For 10 crystals that contain caesium, the band gaps were calculated with LAK using VASP, and the results are collected in the table below. All structures were first relaxed with PBE and then used unchanged in the calculations. The mean atomic mass column is taken from the formula rather than from the calculations.

```
crystal	structure	band gap (eV)	mean atomic mass (u)
CsW2S6	Fd-3m	0.000	76.99
CsAg3O2	P-3m1	1.582	81.42
CsAgO	I4/mmm	1.805	85.59
CsW2Se6	Fd-3m	0.000	108.27
CsKTl2F6	F-43m	2.358	69.48
CsInTeSe	Pmm2	0.306	113.58
Cs3KAg2Sb2	Pm	1.405	112.14
CsCaBr3	P6_3/mmc	4.776	82.54
CsAu2Br3	Cmcm	1.813	127.76
CsKINO8	I-4m2	0.000	36.74
```

Sorting by mean atomic mass does not bring the band gap into any recognisable order. CsAg3O2 and CsCaBr3 have almost the same mean atomic mass (81.42 u and 82.54 u) but clearly different values of band gap (1.582 eV and 4.776 eV).